### Table of band gap and mean nearest-neighbour distance, crystals that contain magnesium

For 9 crystals that contain magnesium I calculated band gap and mean nearest-neighbour distance with PBE+U. The runs were done in VASP, and the results are in the table. Mean atomic mass comes from the formula alone, not from the calculations.

```
crystal,structure,band gap (eV),mean atomic mass (u),mean nearest-neighbour distance (Å)
BaMgZrTiO6,F-43m,1.34,39.7,2.1698
Mg2SiGeO6,R3,4.30,24.5,1.8689
MgFeF4,Cmmm,3.28,26.0,2.0182
MgZn2O3,P3m1,2.14,33.8,1.9440
MgB2,P6/mmm,0.00,15.3,2.0167
MgGeP2,I-42d,1.48,39.7,2.4102
MgF2,rutile,6.85,20.8,2.0101
MgZnTe2,P3m1,1.48,86.2,2.7191
CsMgF3,cubic perovskite,6.70,42.8,2.2996
```

The mean nearest-neighbour distance of MgZnTe2 is the largest in the set (2.7191 Å), and that of Mg2SiGeO6 is the smallest (1.8689 Å). There is a positive tendency between mean nearest-neighbour distance and mean atomic mass. Where the mean nearest-neighbour distance is larger, the mean atomic mass is mostly higher too. MgB2 and Mg2SiGeO6 do not fit the tendency. The mean nearest-neighbour distance of MgB2 is larger (2.0167 Å against 1.8689 Å), while its mean atomic mass is lower (15.3 u against 24.5 u).